# Table: Young's modulus and effective hole mass for crystals of space group P3m1 that contain nitrogen

Runs with PBE in the unnamed code give the Young's modulus and effective hole mass of 10 crystals of space group P3m1 that contain nitrogen shown below.

```
crystal,Young's modulus (GPa),hole mass (mₑ)
Y2GaN3,94.2,2.35
ScGaN2,155.8,2.64
Sc2Al3InN6,166.4,0.63
ScAl3In2N6,172.9,0.51
Sc3Ga5N8,172.9,0.65
ScAl2InN4,174.4,0.85
Ga3InN4,212.6,0.34
Al3GaIn2N6,213.5,0.66
ZnSiN2,232.8,0.60
AlBAsN,248.1,0.32
```

At the top in Young's modulus stands AlBAsN with 248.1 GPa, at the bottom Y2GaN3 with 94.2 GPa. Sorting by effective hole mass roughly reverses the order by Young's modulus: the larger the effective hole mass, the lower the Young's modulus, on the whole. Not every pair follows the rule. The effective hole mass of Al3GaIn2N6 is larger than that of ScAl3In2N6, 0.66 mₑ against 0.51 mₑ, yet its Young's modulus, 213.5 GPa, is higher than that of ScAl3In2N6, 172.9 GPa.